How crystals of space group P4/mmm compare: formation energy, electron mean free path at 300 K and phonon-limited resistivity at 300 K

Below are calculated formation energy, electron mean free path at 300 K and phonon-limited resistivity at 300 K for 12 crystals of space group P4/mmm. The calculations used PBEsol and ran in the unnamed plane-wave code.

| crystal | formation energy (eV/atom) | electron mean free path at 300 K (nm) | resistivity from phonons at 300 K (μΩ cm) |
|---|---|---|---|
| ZnNiCu2 | −0.13 | 30.54 | 3.81 |
| TaMo3 | −0.13 | 18.54 | 4.39 |
| Ta2VMo3 | −0.15 | 13.39 | 5.31 |
| Pd4SiGe | −0.57 | 19.85 | 7.06 |
| AlNi2Cu | −0.42 | 21.69 | 8.76 |
| SrCuO2 | −1.79 | 22.04 | 9.87 |
| AgAu2Sn | −0.10 | 10.99 | 11.32 |
| TiTaW2 | −0.01 | 4.50 | 12.23 |
| Zr4CN3 | −1.71 | 6.28 | 14.59 |
| Ru3WSi2 | −0.51 | 10.97 | 15.70 |
| TiIr2W | −0.53 | 4.91 | 19.64 |
| Ti5Cu3 | −0.10 | 4.92 | 37.68 |

There is a clear trend. A higher phonon-limited resistivity at 300 K tends to come with a shorter electron mean free path at 300 K. A few crystals may break it. SrCuO2 and TaMo3 go against the trend. The phonon-limited resistivity at 300 K is 9.87 μΩ cm for SrCuO2 and 4.39 μΩ cm for TaMo3. But the electron mean free path at 300 K is 22.04 nm for SrCuO2 and 18.54 nm for TaMo3, so it is longer for SrCuO2. AlNi2Cu and Ta2VMo3 also go against the trend. AlNi2Cu has the higher phonon-limited resistivity at 300 K, 8.76 μΩ cm against 5.31 μΩ cm. Yet its electron mean free path at 300 K is longer, at 21.69 nm against 13.39 nm.